## Volume per atom and formation energy of crystals of space group R-3m

Here we have 12 crystals of space group R-3m, and the table gives their volume per atom and formation energy as we calculate them with r2SCAN in VASP 6.6.1. One column is not a calculated result: the mean atomic mass, which we read off the formula.

```
crystal    mean atomic mass (u)  volume per atom (Å³)  formation energy (eV/atom)
YScAl2N4                  30.48                  10.6                     -1.6094
ZrVC2                     41.55                  10.9                     -0.7235
Cu2H3BrO3                 28.67                  11.0                     -0.8211
AlCu                      45.26                  13.3                     -0.1229
ScAl2GeNO                 33.59                  13.9                     -1.4596
MgPt                     109.69                  16.0                     -0.6099
AuPd                     151.69                  16.2                     -0.0716
TiTaSi2                   71.25                  16.6                     -0.2761
LaCuPO                    62.36                  17.5                     -1.9279
V3Bi2                    114.16                  19.1                      0.1181
In6Se                    109.70                  33.9                     -0.0777
Sr4Ca                     78.11                  54.0                      0.0167
```

When the volume per atom goes up, the mean atomic mass mostly goes up with it. Compare Sr4Ca with AuPd. With 54.0 Å³ against 16.2 Å³, Sr4Ca has the larger volume per atom, yet its mean atomic mass of 78.11 u comes out lower than the 151.69 u we find for AuPd. Sr4Ca has the largest volume per atom in the table, 54.0 Å³, and YScAl2N4 has the smallest, 10.6 Å³.